The table lists the lattice parameter a and band gap of 7 crystals of space group P3m1 that contain arsenic, calculated with AM05 in Quantum ESPRESSO 7.5. Unlike the other columns, the mean atomic mass was derived from the chemical formula rather than from the calculations.

| crystal | a (Å) | mean atomic mass (u) | band gap (eV) |
|---|---|---|---|
| In3SbAs2 | 4.42 | 103 | 0.00 |
| Ca2AsI | 4.42 | 70 | 1.91 |
| In3As2P | 4.26 | 88 | 0.00 |
| Al4BiAs3 | 4.12 | 68 | 0.00 |
| Al4SbAs3 | 4.10 | 57 | 0.58 |
| GaAlAs2 | 4.01 | 62 | 0.91 |
| InBAsN | 3.43 | 54 | 0.00 |

Crystals with a higher mean atomic mass generally had a larger lattice parameter a, although the trend was not strict. The trend was broken by In3As2P and Ca2AsI: although the mean atomic mass was higher for In3As2P (88 u) than for Ca2AsI (70 u), the lattice parameter a of In3As2P was smaller, at 4.26 Å against 4.42 Å.